The table below gives calculated values of the distance to the site's neighbours and change in volume per atom for 10 point defects in crystals that contain silicon. All calculations used PET-OMat-S as implemented in UPET 0.3.1.

<table>
<tr><th>crystal</th><th>crystal structure</th><th>defect</th><th>mean distance to neighbours (Å)</th><th>change in volume (%)</th></tr>
<tr><td>WSiGe</td><td>Cm</td><td>As-doped, cell of 36 atoms</td><td>2.723</td><td>0.7</td></tr>
<tr><td>PdPtSi2</td><td>Pmc2_1</td><td>25% As, +2.4% biaxial strain in the (010) plane</td><td>2.693</td><td>2.3</td></tr>
<tr><td>Si6Ge5C</td><td>Pmm2</td><td>In-doped, cell of 24 atoms</td><td>2.541</td><td>3.1</td></tr>
<tr><td>HfNiSi</td><td>I-4m2</td><td>Ga-doped, −0.75% biaxial strain in the (001) plane, cell of 24 atoms</td><td>2.539</td><td>0.5</td></tr>
<tr><td>CoSi</td><td>P2_13</td><td>6.25% Fe</td><td>2.533</td><td>0.0</td></tr>
<tr><td>SiGe</td><td>P3m1</td><td>P-doped, cell of 36 atoms</td><td>2.414</td><td>-0.1</td></tr>
<tr><td>Si3Ge4Sn</td><td>I2_12_12_1</td><td>Fe-doped, cell of 32 atoms</td><td>2.401</td><td>-0.1</td></tr>
<tr><td>HfCoNiSi2</td><td>I-4m2</td><td>As-doped, cell of 25 atoms</td><td>2.329</td><td>0.8</td></tr>
<tr><td>NbWSi3C5</td><td>P3m1</td><td>Ta-doped, cell of 40 atoms</td><td>2.088</td><td>0.0</td></tr>
<tr><td>SiB3</td><td>Imma</td><td>N-doped, cell of 32 atoms</td><td>1.836</td><td>-0.8</td></tr>
</table>

Of all entries, In-doped Si6Ge5C has the largest change in volume per atom (3.1 %) and N-doped SiB3 the smallest (-0.8 %). There is a clear tendency for the change in volume per atom to be larger in crystals whose distance to the site's neighbours is larger.

For CoSi with 6.25% Fe and As-doped HfCoNiSi2, the trend does not hold: the distance to the site's neighbours is 2.533 Å for CoSi with 6.25% Fe and 2.329 Å for As-doped HfCoNiSi2, whereas the change in volume per atom is 0.0 % and 0.8 %, respectively, so the change in volume per atom of CoSi with 6.25% Fe is smaller. In-doped Si6Ge5C and Ga-doped HfNiSi have nearly the same distance to the site's neighbours (2.541 Å and 2.539 Å) but clearly different changes in volume per atom (3.1 % and 0.5 %).